# Results for crystals of three elements: shear modulus, elastic constant C44 and volume per atom

The table below lists the shear modulus, elastic constant C44 and volume per atom of 7 crystals of three elements, calculated with PBE in GPAW.

```
crystal                    shear modulus (GPa)  C44 (GPa)  volume per atom (Å³)
SrTiO3 (cubic perovskite)                108.8     108.91                  12.3
MgZn5O6 (P31m)                            42.4      38.76                  12.3
CaTa2O6 (Fm-3m)                          108.0      71.55                  13.9
SrHfO3 (cubic perovskite)                 98.4      79.17                  14.4
LiGaS2 (I-42d)                            21.7      33.14                  20.7
CuAuSn2 (P-3m1)                           26.8      35.42                  21.4
Ge2PbTe3 (P-3m1)                          34.1      49.57                  29.6
```

Averaged over the 4 crystals that contain oxygen, the volume per atom is 13.2 Å³. For the others, the average is 23.9 Å³. A higher shear modulus mostly goes together with a smaller volume per atom in this table. Not every pair follows the trend, however. Ge2PbTe3 has a higher shear modulus than LiGaS2, with 34.1 GPa compared with 21.7 GPa, but its volume per atom of 29.6 Å³ is larger than the 20.7 Å³ of LiGaS2.